We calculated the elastic constant C11 and bulk modulus of 12 crystals of two elements with PET-MAD-S 1.6 in UPET 0.3.1. The results are collected in the table. The mean atomic mass is not a calculated result but follows directly from the formula.

<table>
<tr><th>crystal</th><th>mean atomic mass (u)</th><th>C11 (GPa)</th><th>bulk modulus (GPa)</th></tr>
<tr><td>Sn3As4 (P6_3/m)</td><td>93.7</td><td>51.77</td><td>36</td></tr>
<tr><td>AlSb (wurtzite)</td><td>74.4</td><td>93.34</td><td>52</td></tr>
<tr><td>Nb2C (CdI2 type)</td><td>65.9</td><td>351.40</td><td>203</td></tr>
<tr><td>V2Al5 (P4/mbm)</td><td>33.8</td><td>239.48</td><td>122</td></tr>
<tr><td>SnC (zinc blende)</td><td>65.4</td><td>202.75</td><td>134</td></tr>
<tr><td>AlSb (zinc blende)</td><td>74.4</td><td>74.15</td><td>51</td></tr>
<tr><td>YTe (rock salt)</td><td>108.3</td><td>147.66</td><td>61</td></tr>
<tr><td>Al2Pt (antifluorite)</td><td>83.0</td><td>169.98</td><td>126</td></tr>
<tr><td>NbMo2 (I4/mmm)</td><td>94.9</td><td>304.52</td><td>167</td></tr>
<tr><td>Ba5Al9 (R-3m)</td><td>66.4</td><td>74.43</td><td>38</td></tr>
<tr><td>GeC (rock salt)</td><td>42.3</td><td>256.47</td><td>148</td></tr>
<tr><td>Si7Ge (I-42m)</td><td>33.7</td><td>137.55</td><td>85</td></tr>
</table>

In general, the elastic constant C11 is higher where the bulk modulus is higher. SnC and V2Al5 run against this tendency. The bulk modulus is 134 GPa for SnC and 122 GPa for V2Al5, but the elastic constant C11 of SnC, 202.75 GPa, is lower than that of V2Al5, 239.48 GPa. The 3 crystals that contain carbon have a mean bulk modulus of 162 GPa. For the others, the mean is 82 GPa. Among these crystals, the bulk modulus is highest for Nb2C, at 203 GPa, and lowest for Sn3As4, at 36 GPa.